Listed below are the mean nearest-neighbour distance and maximum atomic spin moment of 7 crystals that contain titanium, as calculated with PBEsol in VASP 6.6.1. It should be kept in mind that the mean atomic mass follows from the formula and is not a calculated result.

```json
[
  {"crystal": "TiAg3", "structure": "I4/mmm", "mean atomic mass (u)": 92.87, "mean nearest-neighbour distance (Å)": 2.82, "max. spin moment of an atom (μB)": 0.34},
  {"crystal": "TiTa2Co8W", "structure": "P3m1", "mean atomic mass (u)": 88.76, "mean nearest-neighbour distance (Å)": 2.45, "max. spin moment of an atom (μB)": 0.36},
  {"crystal": "Ti2CoMo", "structure": "P4/mmm", "mean atomic mass (u)": 62.65, "mean nearest-neighbour distance (Å)": 2.61, "max. spin moment of an atom (μB)": 0.27},
  {"crystal": "TiCu2", "structure": "Cmcm", "mean atomic mass (u)": 58.32, "mean nearest-neighbour distance (Å)": 2.55, "max. spin moment of an atom (μB)": 0.55},
  {"crystal": "TiNi", "structure": "I4/mmm", "mean atomic mass (u)": 53.28, "mean nearest-neighbour distance (Å)": 2.48, "max. spin moment of an atom (μB)": 0.08},
  {"crystal": "Hf2TiVO8", "structure": "P2", "mean atomic mass (u)": 48.65, "mean nearest-neighbour distance (Å)": 1.93, "max. spin moment of an atom (μB)": 0.94},
  {"crystal": "BaTiCuH6", "structure": "F-43m", "mean atomic mass (u)": 28.31, "mean nearest-neighbour distance (Å)": 1.94, "max. spin moment of an atom (μB)": 0.80}
]
```

Values of the mean nearest-neighbour distance range from 1.93 Å for Hf2TiVO8 to 2.82 Å for TiAg3. In most cases, the mean nearest-neighbour distance is larger where the mean atomic mass is higher. The tendency does not hold for TiTa2Co8W and TiCu2. With a mean atomic mass of 88.76 u, TiTa2Co8W exceeds TiCu2 (58.32 u), but its mean nearest-neighbour distance, 2.45 Å, is smaller than that of TiCu2, 2.55 Å. Calculations of this kind do not show whether all of these crystals can be made, and some of them exist only on paper.